**Table: maximum zone-centre phonon frequency without LO shift, minimum optical phonon frequency and band gap for crystals that contain oxygen**

Here we collect 10 crystals that contain oxygen and their maximum zone-centre phonon frequency without LO shift, minimum optical phonon frequency and band gap. Every value was calculated with PBEsol, using the unnamed code.

| crystal | max. phonon at Γ, no LO shift (cm⁻¹) | min. optical phonon at Γ (cm⁻¹) | band gap (eV) |
|---|---|---|---|
| SnSeO (P2_13) | 453 | 87.42 | 0.00 |
| Ba2HfNbO6 (P4/mmm) | 680 | 84.86 | 0.00 |
| Sr2HfSiO6 (Fm-3m) | 851 | 69.42 | 4.29 |
| Ti3N2O3 (Cmcm) | 727 | 128.03 | 1.50 |
| LaMg2TaO6 (P4/mmm) | 832 | -335.63 | 0.00 |
| Lu4O (Pm-3m) | 294 | 110.45 | 0.00 |
| SeO2 (P2_12_12_1) | 926 | 52.27 | 3.24 |
| BaSrZrNbO6 (Pmmm) | 742 | -52.96 | 0.00 |
| Sr2TiPbO6 (I4/m) | 732 | -78.17 | 1.77 |
| Rb3NbO8 (I-42m) | 911 | 32.82 | 2.81 |

On the whole, the band gap and the maximum zone-centre phonon frequency without LO shift go up together: a larger band gap tends to come with a higher maximum zone-centre phonon frequency without LO shift. Ti3N2O3 and LaMg2TaO6 go the other way. Although the band gap of Ti3N2O3 (1.50 eV) is larger than that of LaMg2TaO6 (0.00 eV), the maximum zone-centre phonon frequency without LO shift of Ti3N2O3 (727 cm⁻¹) is lower than that of LaMg2TaO6 (832 cm⁻¹).

Measured band gaps are usually larger than those from PBEsol. A negative value in the phonon table marks an imaginary frequency, which means the structure is not stable in this form.